### Calculated volume per atom, formation energy and density of crystals that contain tin

For 8 crystals that contain tin, the volume per atom, formation energy and density were calculated with PW91 using VASP 6.6.1, and the results are given below. The mean atomic mass is not a calculated result but follows from the formula.

| crystal | structure | volume per atom (Å³) | mean atomic mass (u) | formation energy (eV/atom) | density (g/cm³) |
|---|---|---|---|---|---|
| MgSnB2O6 | R-3 | 9.9 | 26.1 | -2.401 | 4.372 |
| SrCaTiSnO6 | Pmmm | 12.8 | 39.0 | -2.705 | 5.061 |
| Zn2SiSnN4 | Pc | 12.2 | 41.7 | -0.346 | 5.678 |
| Si3Sn | Fmm2 | 25.3 | 50.7 | 0.201 | 3.329 |
| Si3GeSn2 | Cm | 25.9 | 65.7 | 0.114 | 4.212 |
| Ge2Sn3C | P3m1 | 25.4 | 85.6 | 0.479 | 5.593 |
| NiCu5Sn6 | R-3 | 19.0 | 90.7 | -0.070 | 7.920 |
| TiSnPbC | P3m1 | 21.7 | 96.4 | 0.485 | 7.365 |

Where the formation energy is higher, the volume per atom is usually larger too. The tendency does not hold for TiSnPbC and Si3GeSn2. With 0.485 eV/atom against 0.114 eV/atom, TiSnPbC leads in formation energy, while its volume per atom of 21.7 Å³ is smaller than the 25.9 Å³ of Si3GeSn2. The volume per atom ranges from 9.9 Å³ for MgSnB2O6 to 25.9 Å³ for Si3GeSn2.